# Debye temperature, effective electron mass and maximum zone-centre phonon frequency without LO shift across crystals that contain aluminium

Using the unnamed code and PBEsol, the Debye temperature, effective electron mass and maximum zone-centre phonon frequency without LO shift were calculated for 8 crystals that contain aluminium, as listed in the table below.

| crystal | structure | elastic Debye temperature (K) | electron mass (mₑ) | max. phonon at Γ, no LO shift (cm⁻¹) |
|---|---|---|---|---|
| AlGaP2S8 | C2 | 298.12 | 0.746 | 582.60 |
| Sc3AlBN5 | Cm | 751.29 | 0.538 | 1128.48 |
| Al3Ga2InP6 | Pm | 433.65 | 0.342 | 439.55 |
| KNaAl2Te4 | I422 | 187.04 | 0.303 | 334.73 |
| Al5GaN6 | P3m1 | 837.77 | 0.291 | 849.84 |
| Al3GaInN5 | R3m | 646.78 | 0.226 | 825.96 |
| AlGaIn2O6 | R3 | 537.26 | 0.221 | 644.90 |
| Al2CuAsSe2 | I-4m2 | 318.32 | 0.134 | 396.11 |

The maximum zone-centre phonon frequency without LO shift mostly rises along with the Debye temperature. Al3Ga2InP6 and AlGaP2S8 go against this: Al3Ga2InP6 has a Debye temperature of 433.65 K and AlGaP2S8 one of 298.12 K, but the maximum zone-centre phonon frequency without LO shift is 439.55 cm⁻¹ for Al3Ga2InP6 and 582.60 cm⁻¹ for AlGaP2S8, so that of Al3Ga2InP6 is lower. Splitting the table helps here: 3 crystals contain nitrogen, with a mean maximum zone-centre phonon frequency without LO shift of 934.76 cm⁻¹, against 479.58 cm⁻¹ for the others.